# Band gap, effective electron mass and effective hole mass computed for a set of crystals of four elements

Below are calculated band gap, effective electron mass and effective hole mass for 6 crystals of four elements. The method throughout is PBE+D4, and the code is CP2K. We did not relax the structures again here. They come from an earlier relaxation with PBE+D3(BJ). Unlike the other columns, the mean atomic mass is simply worked out from the formula.

| crystal | structure | band gap (eV) | electron mass (mₑ) | mean atomic mass (u) | hole mass (mₑ) |
|---|---|---|---|---|---|
| Bi3SbS4Br4 | Pm | 1.72 | 0.38 | 100 | 0.9 |
| BiSbS2Br2 | Pmn2_1 | 1.68 | 0.39 | 92 | 0.8 |
| BiSb3S4Br4 | Pm | 1.57 | 0.37 | 85 | 0.8 |
| GaIn3Se3S | P3m1 | 0.46 | 0.09 | 85 | 0.2 |
| Ga3InSe2S2 | P3m1 | 0.93 | 0.14 | 68 | 0.3 |
| GaInSeS | R3m | 0.55 | 0.13 | 74 | 0.3 |

No crystal in the table has an effective electron mass above that of BiSbS2Br2 (0.39 mₑ) or below that of GaIn3Se3S (0.09 mₑ). Where the band gap is larger, the effective electron mass is usually larger too.

An exception to watch for is Bi3SbS4Br4. Its band gap of 1.72 eV is above the 1.68 eV of BiSbS2Br2, and still its effective electron mass (0.38 mₑ) is smaller than that of BiSbS2Br2 (0.39 mₑ). Split the table in two: the 3 crystals that contain indium average 0.12 mₑ in effective electron mass, and the rest average 0.38 mₑ.